# Calculated surface energy, electron affinity and ionisation energy of films that contain antimony

For 16 films that contain antimony, the surface energy, electron affinity and ionisation energy were calculated with PBE, using GPAW. The values are collected below.

```
crystal            crystal structure    film  surface energy (J/m²)  electron affinity (eV)  ionisation energy (eV)
Na3Li3Sb2(11-20)                P3m1  10.1 Å                  0.303                    2.66                    3.35
Sn2SbCl(11-20)                  R-3m   4.5 Å                  0.219                    3.92                    4.40
ZnSnSb2(110)                   I-42d   9.0 Å                  0.443                    4.41                    4.54
GaInSbAs(100)                   Pmm2  19.7 Å                  0.374                    4.37                    4.55
Ga3Sb2As(11-20)                 P3m1   8.6 Å                  0.435                    3.98                    4.68
AlGa2Sb2As(010)                 Imm2   6.4 Å                  0.530                    4.66                    4.73
GaInSb2(11-20)                  P3m1   9.1 Å                  0.310                    3.82                    4.77
AlGa2SbAs2(100)                 Imm2   6.3 Å                  0.584                    4.72                    4.82
Al4InSb5(100)                   Imm2   6.7 Å                  0.530                    4.71                    4.89
AlSb(110)                zinc blende   6.6 Å                  0.577                    4.86                    4.90
LiSbSe2(010)                      Cm  11.4 Å                  0.117                    4.31                    4.96
Al2GaSb3(11-20)                 P3m1   4.4 Å                  0.422                    3.73                    5.04
In3SbAsP(010)                     Cm   4.4 Å                  0.349                    3.63                    5.08
AlGa3SbAs3(11-20)               P3m1   6.2 Å                  0.492                    4.49                    5.13
Al4Bi2SbP(11-20)                P3m1   4.3 Å                  0.326                    3.60                    5.16
FeSbO4(110)                   I4_1md   7.1 Å                  0.751                    5.97                    6.10
```

As a tendency, the crystals with the larger electron affinities are also those with the higher surface energies, with some exceptions. Compare LiSbSe2(010) and In3SbAsP(010): the electron affinity is 4.31 eV for LiSbSe2(010) and 3.63 eV for In3SbAsP(010), while the surface energy is 0.117 J/m² and 0.349 J/m². So here the larger electron affinity goes with the lower surface energy. The electron affinity is almost equal for GaInSbAs(100) (4.37 eV) and LiSbSe2(010) (4.31 eV), but the surface energy is 0.374 J/m² for the first and 0.117 J/m² for the second.